**Calculated mean nearest-neighbour distance, band gap, density of states near the Fermi level and surface energy for films that contain aluminium**

The mean nearest-neighbour distance, band gap, density of states near the Fermi level and surface energy shown here for 10 films that contain aluminium come from LDA calculations run in CP2K 2026.2.

```
crystal        crystal structure    film  mean nearest-neighbour distance (Å)  band gap (eV)  DOS within 0.2 eV of the Fermi level (states/eV per atom)  surface energy (J/m²)
NaAlSi(100)               P4/nmm   6.2 Å                                2.673          0.000                                                        0.3                   0.83
Al6Ga(100)                  C2/m   9.4 Å                                2.745          0.000                                                        0.4                   1.03
AlCu(11-20)                 R-3m   5.5 Å                                2.445          0.000                                                        0.4                   1.42
AlSb(110)                   Cmcm  12.5 Å                                2.710          0.000                                                        0.4                   0.53
Al3Ni(010)                  C2/m   6.9 Å                                2.492          0.000                                                        0.5                   1.38
Al2GaAs3(001)               Immm  16.8 Å                                2.552          0.000                                                        0.5                   0.95
AlMoB(001)                  Cmcm   4.6 Å                                2.116          0.000                                                        0.6                   3.20
ZrAl3(100)                I4/mmm   5.9 Å                                2.729          0.000                                                        0.7                   2.01
AlCo(110)              CsCl type   6.0 Å                                2.383          0.000                                                        0.8                   2.58
Ti2AlMo(110)             Heusler  11.1 Å                                2.634          0.000                                                        0.9                   2.43
```

With 3.20 J/m², AlMoB(001) has the highest surface energy listed, while AlSb(110) has the lowest at 0.53 J/m². Surface energy and density of states near the Fermi level tend to rise together here: a higher density of states near the Fermi level mostly comes with a higher surface energy. Compared with AlCu(11-20), Al2GaAs3(001) has the higher density of states near the Fermi level (0.5 states/eV per atom against 0.4 states/eV per atom), yet its surface energy, at 0.95 J/m² against 1.42 J/m², is lower. Another such case involves Ti2AlMo(110) and AlMoB(001). Although the density of states near the Fermi level of Ti2AlMo(110) (0.9 states/eV per atom) is higher than that of AlMoB(001) (0.6 states/eV per atom), the surface energy of Ti2AlMo(110) is lower, at 2.43 J/m² compared with 3.20 J/m².